## Computed net spin moments per atom of crystals that contain vanadium

This file holds net spin moments per atom for 14 crystals that contain vanadium. The values come from r2SCAN+rVV10 calculations run in VASP. The structures used here come from an earlier relaxation with PBE+D3(BJ). The mean atomic mass is not a calculated result. It follows from the formula.

| crystal | mean atomic mass (u) | net moment per atom (μB) |
|---|---|---|
| VBiBr2N2 (Amm2) | 75 | 0.000 |
| VW3Se4S4 (P-6m2) | 87 | 0.073 |
| VMo3Se3S5 (P3m1) | 61 | 0.077 |
| VWMo2S8 (P-6m2) | 57 | 0.078 |
| VSn3S8 (P2/m) | 55 | 0.084 |
| NbVW2S8 (Pmm2) | 64 | 0.150 |
| VMoSeS3 (P3m1) | 54 | 0.154 |
| V2WMoS8 (P3m1) | 53 | 0.156 |
| HfVS4 (P2/c) | 60 | 0.168 |
| HfVS4 (P2/m) | 60 | 0.169 |
| VSnSeS3 (P2_1/m) | 57 | 0.176 |
| VSnSe4 (P2/m) | 81 | 0.179 |
| VPtS4 (P2/m) | 62 | 0.192 |
| VSnTe4 (P3m1) | 113 | 0.268 |

The largest net spin moment per atom belongs to VSnTe4 (0.268 μB). The smallest net spin moment per atom belongs to VBiBr2N2 (0.000 μB). Knowing the mean atomic mass of a crystal here does not help predict its net spin moment per atom. Compare VMo3Se3S5 (mean atomic mass 61 u, net spin moment per atom 0.077 μB) with VPtS4 (mean atomic mass 62 u, net spin moment per atom 0.192 μB). The mean atomic mass is close, the net spin moment per atom is clearly different. These calculations do not show whether all of these crystals can be made. Some exist only on paper.